Band gaps of crystals of space group Cmcm

This table reports the band gaps of 6 crystals of space group Cmcm, calculated with LDA+U using SIESTA. Structural relaxation had been carried out separately with PBEsol, prior to the calculations reported here. Mean atomic masses were obtained from the formulas and are not outputs of the calculations.

| crystal | mean atomic mass (u) | band gap (eV) |
|---|---|---|
| MgSO4 | 20.1 | 5.6 |
| CaSO4 | 22.7 | 5.5 |
| MgTi2O5 | 25.0 | 3.2 |
| MnSO4 | 25.2 | 3.6 |
| VMnCuO4 | 33.3 | 1.1 |
| CdSO4 | 34.7 | 2.9 |

The smallest band gap is found for VMnCuO4 (1.1 eV), the largest band gap for MgSO4 (5.6 eV). In most cases, a higher mean atomic mass goes together with a smaller band gap. An exception is MnSO4: its mean atomic mass (25.2 u) is higher than that of MgTi2O5 (25.0 u), yet its band gap, 3.6 eV, is larger than that of MgTi2O5 (3.2 eV).